Calculated values of Young's modulus, formation energy and elastic constant C33, crystals of space group P3m1

This table collects calculated Young's modulus, formation energy and elastic constant C33 for 12 crystals of space group P3m1. The calculations used PBEsol and were carried out in VASP. The calculations say nothing about whether all of these crystals can be made, and some of them exist only on paper.

```
crystal      Young's modulus (GPa)  formation energy (eV/atom)  C33 (GPa)
ScGaInN3                       273                      -0.668     402.35
YScIn2N4                       101                      -0.868     104.66
AlGaIn2P4                       97                      -0.310     156.09
Be3Cd3SeS5                      72                      -0.700     160.47
AlGaBiSb                        63                       0.009      97.89
In3SbAs2                        61                      -0.133      94.22
Be2Cd2TeSe3                     59                      -0.496     131.57
Mg2HgAs2                        53                      -0.351      92.59
BeCd2Se3                        50                      -0.535     117.26
MgHg2S3                         45                      -0.581      88.28
Hg6SeS5                         43                      -0.173      91.20
Mg4Se3S                         41                      -1.264      70.92
```

Across the table, ScGaInN3 is at the top end of the Young's modulus range with 273 GPa, and Mg4Se3S is at the bottom end with 41 GPa. Ranked by elastic constant C33, the crystals largely follow the same ranking in Young's modulus, but the match is not exact. The tendency does not hold for BeCd2Se3 and In3SbAs2. Although BeCd2Se3 has a higher elastic constant C33 (117.26 GPa against 94.22 GPa), its Young's modulus is lower (50 GPa against 61 GPa). Crystals that contain gallium, 3 in total, average 144 GPa in Young's modulus, compared with 58 GPa for the remaining ones.